Band gap and energy above the bulk for a set of sheets that contain tin

We have now completed r2SCAN+rVV10 calculations in VASP for 10 sheets that contain tin, and the table below gives the resulting band gap and energy above the bulk for each of them.

```
crystal               form  band gap (eV)  energy above the bulk (J/m²)
MgSnP2S6      single layer            2.1                          0.23
SnSeS         single layer            1.3                          0.27
SnSe2             4 layers            1.0                          0.28
GeSnBi4Te8        2 layers            0.8                          0.30
Sn2SeS            4 layers            0.8                          0.50
SnSb2Te2Se2   single layer            0.6                          0.31
ZrSnS4            2 layers            0.6                          0.29
SnPbTe2           3 layers            0.3                          0.49
PbSnS2            5 layers            0.0                          0.72
Ti2MoSn2Se10  single layer            0.0                          0.32
```

The table suggests that a higher energy above the bulk goes, more often than not, with a smaller band gap. Against this trend, Sn2SeS combines a higher energy above the bulk than SnSb2Te2Se2 (0.50 J/m² versus 0.31 J/m²) with a band gap that is larger (0.8 eV versus 0.6 eV).